Computed values for crystals that contain chlorine: band gap and formation energy

With PBEsol in VASP 6.6.1, the band gap and formation energy were calculated for 14 crystals that contain chlorine. The results are listed in the table. The mean atomic mass is not a result of the calculations. It follows from the formula. With PBEsol, band gaps usually come out smaller than measured values.

```
crystal     structure  mean atomic mass (u)  band gap (eV)  formation energy (eV/atom)
PbHCl        P6_3/mmc                    81           0.00                     -0.3857
Ca2PdCl2O2     I4/mmm                    41           0.00                     -1.9518
Tl2BiAsCl8       Immm                    81           1.20                     -0.8667
TiBN2Cl         I-4m2                    24           1.30                     -0.9311
Li2PtCl6        Fm-3m                    47           1.49                     -0.9670
NaAgCl2          Amm2                    50           1.54                     -1.0872
Cs2PtCl6        Fm-3m                    75           1.96                     -1.3433
Sc2CuAgCl8        P-4                    45           2.19                     -1.4901
Li2CuCl3        P-3m1                    31           2.35                     -1.3289
Cs2YCuCl6       Fm-3m                    63           2.56                     -1.8702
Rb2ScTlCl6      Fm-3m                    63           3.18                     -1.8701
LaYBr3Cl3          P3                    72           3.50                     -2.2541
NaYBr2Cl2         R3m                    57           3.78                     -1.9648
Ca2Cl3F        Pmn2_1                    34           4.67                     -2.7723
```

A tendency is seen between band gap and formation energy. Where the band gap is larger, the formation energy is mostly lower. One exception is Li2CuCl3 compared with Ca2PdCl2O2: Li2CuCl3 has the larger band gap of the two (2.35 eV against 0.00 eV), yet its formation energy is higher (-1.3289 eV/atom against -1.9518 eV/atom). Of these crystals, 3 contain yttrium. Their mean formation energy is -2.0297 eV/atom. For the others, it is -1.3631 eV/atom.